Calculated values of volume per atom and density across crystals that contain praseodymium

For 9 crystals that contain praseodymium, we report the volume per atom and density as obtained from calculations with PET-OMat-S, run in UPET. The mean atomic mass listed here follows from the formula and is therefore independent of the calculations.

```
crystal             mean atomic mass (u)  volume per atom (Å³)  density (g/cm³)
PrH3O3 (P6_3/m)                     27.4                 10.03             4.54
Pr2TiZnO6 (Fm-3m)                   49.1                 12.30             6.63
PrAl3Cu (I4mm)                      57.1                 19.32             4.91
PrBrO (P4/nmm)                      78.9                 24.20             5.42
PrCd3 (R-3m)                       119.5                 24.92             7.97
Pr2Ni2I (P6_3/mmc)                 105.2                 25.67             6.81
PrAuSn (P6_3/mmc)                  152.2                 26.00             9.72
LaPr3Mg8 (P-4m2)                    63.0                 27.69             3.78
PrTl3 (Cu3Au type)                 188.5                 28.87            10.84
```

Across the table, crystals with a higher density tend to have a higher mean atomic mass as well, although the trend is not strict. One departure from this trend is Pr2TiZnO6: its density of 6.63 g/cm³ is higher than that of LaPr3Mg8 (3.78 g/cm³), yet its mean atomic mass, 49.1 u, is lower than the 63.0 u of LaPr3Mg8. The atoms of LaPr3Mg8 occupy more room than those of Pr2TiZnO6, at 27.69 Å³ against 12.30 Å³ per atom. This is the entire reason why LaPr3Mg8 is the less dense crystal even though its atoms are heavier, because density is the mean atomic mass divided by the volume per atom.